### Density of states near the Fermi level and work function of films that contain germanium

What the table holds is the density of states near the Fermi level and work function of 8 films that contain germanium, and every value comes from a PBE calculation run in VASP 6.6.1. For the structures, we used ones already relaxed with PBEsol, a separate method from the one used here.

```
crystal         crystal structure                    film  DOS within 0.2 eV of the Fermi level (states/eV per atom)  work function (eV)
TaGe2(0001)                P6_222                   9.0 Å                                                       0.84                 4.3
Ti2SiGe(100)                 C2/m                   8.7 Å                                                       0.76                 3.7
TaAlGe(0001)                    –  9 Å, Al at the surface                                                       0.63                 4.2
NiRuGe4(11-20)               R-3m                   8.1 Å                                                       0.54                 4.5
Mo2Si3Ge(010)                Amm2                   9.1 Å                                                       0.47                 4.2
Pt2SiGe(100)               Pmn2_1                   7.3 Å                                                       0.41                 4.8
Si3Ge2C(11-20)               P3m1                   7.3 Å                                                       0.23                 4.6
Si4GeC(11-20)                P3m1                   7.3 Å                                                       0.21                 4.8
```

On the whole, work function and density of states near the Fermi level pull in opposite directions, in the sense that crystals whose work function is larger mostly have a lower density of states near the Fermi level. Not every pair fits. With 4.3 eV, TaGe2(0001) has a larger work function than TaAlGe(0001) (4.2 eV), and still its density of states near the Fermi level of 0.84 states/eV per atom is higher than that of TaAlGe(0001), 0.63 states/eV per atom. If we look down the density of states near the Fermi level column, TaGe2(0001) has the highest density of states near the Fermi level, 0.84 states/eV per atom, while Si4GeC(11-20) has the lowest density of states near the Fermi level, 0.21 states/eV per atom.